## Table: density of states near the Fermi level, degree of spin polarisation near the Fermi level and maximum atomic spin moment of crystals that contain cobalt

This table holds the calculated density of states near the Fermi level, degree of spin polarisation near the Fermi level and maximum atomic spin moment of 11 crystals that contain cobalt. The calculations were done in SIESTA at the PBE level. The column with the mean atomic mass needs no calculation, since the formula alone determines it.

| crystal | structure | DOS within 0.2 eV of the Fermi level (states/eV per atom) | degree of spin polarisation (%) | mean atomic mass (u) | max. spin moment of an atom (μB) |
|---|---|---|---|---|---|
| Co3AgW2 | R-3m | 1.59 | 31.4 | 108.7 | 1.4 |
| Co2Mo | cubic Laves | 1.55 | 36.5 | 71.3 | 0.9 |
| FeCoNi5Pd | P4/mmm | 1.33 | 77.0 | 64.3 | 3.1 |
| FeCo2Ni4Pt | P4mm | 0.98 | 63.6 | 75.4 | 2.9 |
| Cd2Co3Ni3C2 | P4mm | 0.82 | 12.6 | 60.2 | 0.5 |
| FeCo | Amm2 | 0.81 | 62.0 | 57.4 | 2.7 |
| CoNi2Cu3 | Pmmm | 0.80 | 55.6 | 61.2 | 1.7 |
| VAlCoCu | P4mm | 0.78 | 9.7 | 50.1 | 0.6 |
| SrCo2P2 | I4/mmm | 0.65 | 28.9 | 53.5 | 0.4 |
| Fe6CoPt | P4/mmm | 0.56 | 45.4 | 73.6 | 2.8 |
| CaCo2As2 | I4/mmm | 0.55 | 20.3 | 61.6 | 0.7 |

On the whole, a larger maximum atomic spin moment tends to come with a higher degree of spin polarisation near the Fermi level. VAlCoCu and SrCo2P2 go against this tendency. With a maximum atomic spin moment of 0.6 μB, VAlCoCu is above SrCo2P2 (0.4 μB), while the degree of spin polarisation near the Fermi level of VAlCoCu, 9.7 %, is lower than that of SrCo2P2, 28.9 %. Splitting the table helps here: the 4 crystals that contain iron have an average degree of spin polarisation near the Fermi level of 62.0 %, the other crystals one of 27.9 %.

Keep in mind that calculations like these don't show whether all of these crystals can actually be made. Some of them exist only on paper.